# The mean nearest-neighbour distance and density of crystals that contain copper

Using UPET 0.3.1 with PET-MAD-S 1.6, the mean nearest-neighbour distance and density were calculated for 11 crystals that contain copper, and the results are gathered in the table. The mean atomic mass is not a calculated result but follows directly from the chemical formula.

```
crystal        structure  mean nearest-neighbour distance (Å)  density (g/cm³)  mean atomic mass (u)
AlCuPt2F12           P-1                                 1.88            6.094                    44
SrCu2O3             Cmmm                                 2.01            5.516                    44
GaCuS2              P3m1                                 2.24            4.350                    49
ZrZn2Cu4GeS8        Amm2                                 2.30            4.356                    50
CdCu2GeS4            I-4                                 2.30            4.602                    55
CuAgHgGeS4           I-4                                 2.33            5.542                    72
AlCu                R-3m                                 2.58            5.621                    45
Cu3Pt         Cu3Au type                                 2.61           12.798                    96
SrCu2Sb2           P-3m1                                 2.73            6.136                    92
InCuAgAu            P3m1                                 2.74           11.452                   121
Zr5CuPb3        P6_3/mcm                                 2.86            9.600                   127
```

The mean nearest-neighbour distance spans from 1.88 Å for AlCuPt2F12 up to 2.86 Å for Zr5CuPb3. The mean atomic mass and the mean nearest-neighbour distance tend to rise together, with a higher mean atomic mass generally accompanied by a larger mean nearest-neighbour distance. Still, there are departures from the trend, such as CdCu2GeS4 and AlCu. Here CdCu2GeS4 has the higher mean atomic mass, at 55 u against 45 u, while its mean nearest-neighbour distance is smaller, at 2.30 Å against 2.58 Å.